Calculations with PBE+D3(BJ) in SIESTA gave the band gaps shown here for 7 crystals of space group C2/m that contain oxygen. Structures: relaxed with PBEsol prior to the calculations reported here. The mean atomic mass is not a calculated result. It follows from the chemical formula.

\begin{tabular}{lrr}
\hline
crystal & mean atomic mass (u) & band gap (eV) \\
\hline
Al2O3 & 20 & 4.58 \\
Al4SnO8 & 27 & 3.48 \\
SiGe3O8 & 31 & 2.05 \\
Ga2O3 & 37 & 2.20 \\
Ba2CaB2O6 & 39 & 4.27 \\
ZnSnO3 & 46 & 0.75 \\
In2O3 & 56 & 0.84 \\
\hline
\end{tabular}

The table shows a tendency for the band gap to be smaller in crystals whose mean atomic mass is higher. Against the trend, Ba2CaB2O6, although its mean atomic mass (39 u) is higher than that of SiGe3O8 (31 u), has a band gap of 4.27 eV, which is larger than the 2.05 eV of SiGe3O8. The values Al2O3 4.58 eV, Ga2O3 2.20 eV, In2O3 0.84 eV show a fall in band gap with each step down the group.